## Summary of density and mean nearest-neighbour distance across crystals that contain tin

For 17 crystals that contain tin, the table lists density and mean nearest-neighbour distance. These are calculated values, obtained with LDA in CP2K. The mean atomic mass isn't a calculated result, of course: it follows directly from the formula.

| crystal | structure | mean atomic mass (u) | density (g/cm³) | mean nearest-neighbour distance (Å) |
|---|---|---|---|---|
| SnCN2 | R-3m | 40 | 4.3 | 1.55 |
| In3CuAg2Sn2 | Pm | 108 | 8.5 | 2.75 |
| TiMoSnC | Pmm2 | 69 | 6.7 | 2.18 |
| ZrSnPb2O6 | I4mm | 72 | 8.8 | 2.11 |
| MgSn5O6 | P4mm | 59 | 5.9 | 2.15 |
| GeSnTeSe | P4/mmm | 99 | 6.4 | 2.94 |
| GeSn | zinc blende | 96 | 5.8 | 2.61 |
| MgSnSb2 | R3m | 97 | 4.8 | 2.76 |
| Ge3Sn | P6_3mc | 84 | 5.7 | 2.47 |
| ZnSnPb3S5 | I4mm | 97 | 7.0 | 2.57 |
| SnO | Pmn2_1 | 67 | 6.3 | 2.12 |
| Si4Ge6SnPb | Pmm2 | 73 | 5.3 | 2.41 |
| Sn2Se3S | P-3m1 | 84 | 5.9 | 2.66 |
| Sc3SnB | Pm-3m | 53 | 4.7 | 2.46 |
| KSnBi | P6_3mc | 122 | 5.7 | 3.13 |
| SiSn | R-3m | 73 | 4.7 | 2.52 |
| Ti3SnSe8 | P-3m1 | 75 | 5.7 | 2.55 |

Broadly, the higher the mean atomic mass, the larger the mean nearest-neighbour distance, though the rule is not strict. There are exceptions, such as ZrSnPb2O6 compared with Sc3SnB. The mean atomic mass is higher for ZrSnPb2O6, at 72 u rather than 53 u, and yet the mean nearest-neighbour distance is smaller, at 2.11 Å rather than 2.46 Å. The mean nearest-neighbour distance ranges from 1.55 Å for SnCN2 up to 3.13 Å for KSnBi.